Below you'll find band gap, mean nearest-neighbour distance, density and formation energy for 10 crystals that contain cadmium. These are calculated values. I used VASP with LDA.

| crystal | band gap (eV) | mean nearest-neighbour distance (Å) | density (g/cm³) | formation energy (eV/atom) |
|---|---|---|---|---|
| Sc2CdS4 (P1) | 2.080 | 2.405 | 3.21 | -1.377 |
| Mg2Cd (antifluorite) | 0.000 | 2.845 | 3.77 | 0.009 |
| Zn5CdS5O (P3m1) | 0.544 | 2.229 | 4.68 | -0.896 |
| MgZn3Cd2Se6 (P31m) | 1.001 | 2.460 | 5.28 | -0.691 |
| Zn5CdTe3S3 (P3m1) | 0.000 | 2.415 | 5.39 | -0.527 |
| CsCd4P3 (R-3m) | 0.000 | 2.687 | 5.71 | -0.184 |
| Zn3Cd2Te4Se (Imm2) | 0.743 | 2.612 | 5.94 | -0.401 |
| CdAgSb (half-Heusler) | 0.000 | 2.809 | 8.33 | 0.008 |
| CdAuSb (P4/nmm) | 0.000 | 2.795 | 9.95 | 0.054 |
| Hf4CdSnC2 (P-6m2) | 0.000 | 2.443 | 12.08 | -0.758 |

- If you sort by mean nearest-neighbour distance, the formation energy mostly rises along with it. A larger mean nearest-neighbour distance tends to mean a higher formation energy.
- The trend breaks for Sc2CdS4 and Zn5CdS5O. Their mean nearest-neighbour distances are 2.405 Å and 2.229 Å, their formation energies -1.377 eV/atom and -0.896 eV/atom. So Sc2CdS4 has the larger mean nearest-neighbour distance but a lower formation energy.
- For Zn5CdTe3S3 the mean nearest-neighbour distance is 2.415 Å, for Sc2CdS4 it is 2.405 Å, so nearly the same. The formation energy is -0.527 eV/atom for Zn5CdTe3S3 but -1.377 eV/atom for Sc2CdS4.
- Zn5CdS5O has the smallest mean nearest-neighbour distance here, 2.229 Å. At the other end is Mg2Cd, with 2.845 Å.

The band gaps here are from LDA, which usually puts them below measured values.